Mean nearest-neighbour distance and formation energy of crystals that contain germanium

We calculated the mean nearest-neighbour distance and formation energy of 9 crystals that contain germanium with MACE-MPA-0+D3(BJ) in MACE 0.3.16, and the results are listed below. The mean atomic mass is included for reference and follows from the formula alone.

| crystal | structure | mean nearest-neighbour distance (Å) | mean atomic mass (u) | formation energy (eV/atom) |
|---|---|---|---|---|
| SiGeS4 | Pbcm | 2.194 | 38 | -0.5577 |
| ZrTi3Ni4Ge4 | P-43m | 2.425 | 63 | -0.6786 |
| GeSnO4 | I4_1md | 1.924 | 43 | -1.8695 |
| BaGeO3 | R32 | 2.084 | 52 | -2.0614 |
| SiGe2SnO8 | Imm2 | 1.853 | 35 | -2.0861 |
| Si2GePbO8 | C2 | 1.684 | 39 | -2.1009 |
| ZnAl2GeO6 | P-3m1 | 1.853 | 29 | -2.3360 |
| TiGeO4 | P-42_1m | 1.912 | 31 | -2.5253 |
| Si3GeO8 | P321 | 1.631 | 24 | -2.6706 |

On the whole, crystals with a higher formation energy also have a larger mean nearest-neighbour distance, though not every pair follows this. Si2GePbO8 goes against this: its formation energy is higher than that of TiGeO4 (-2.1009 eV/atom against -2.5253 eV/atom), yet its mean nearest-neighbour distance is smaller (1.684 Å against 1.912 Å). Keep in mind that these calculations say nothing about whether every crystal here can be made, and some are known only on paper.